The following values are calculated, not measured: density and elastic constant C11 for 6 crystals of three elements, obtained with MACE-MPA-0+D3(BJ) in MACE 0.3.16.

```json
[
  {"crystal": "Zn3CdSe4 (P-43m)", "density (g/cm³)": 5.35, "C11 (GPa)": 74.54},
  {"crystal": "Y2Te2S (R-3m)", "density (g/cm³)": 5.26, "C11 (GPa)": 51.54},
  {"crystal": "InAlSb2 (P-4m2)", "density (g/cm³)": 5.06, "C11 (GPa)": 85.51},
  {"crystal": "AlInS3 (R32)", "density (g/cm³)": 4.07, "C11 (GPa)": 142.87},
  {"crystal": "NbAu3Se4 (P-43m)", "density (g/cm³)": 8.00, "C11 (GPa)": 56.37},
  {"crystal": "SnSiO4 (F-43m)", "density (g/cm³)": 2.56, "C11 (GPa)": 118.48}
]
```

There is a general tendency for the density to be lower in crystals whose elastic constant C11 is higher, with some departures. This does not hold for Zn3CdSe4 and Y2Te2S. Although the elastic constant C11 of Zn3CdSe4 is higher (74.54 GPa compared with 51.54 GPa), its density is higher (5.35 g/cm³ compared with 5.26 g/cm³). The elastic constant C11 ranges from 51.54 GPa for Y2Te2S to 142.87 GPa for AlInS3.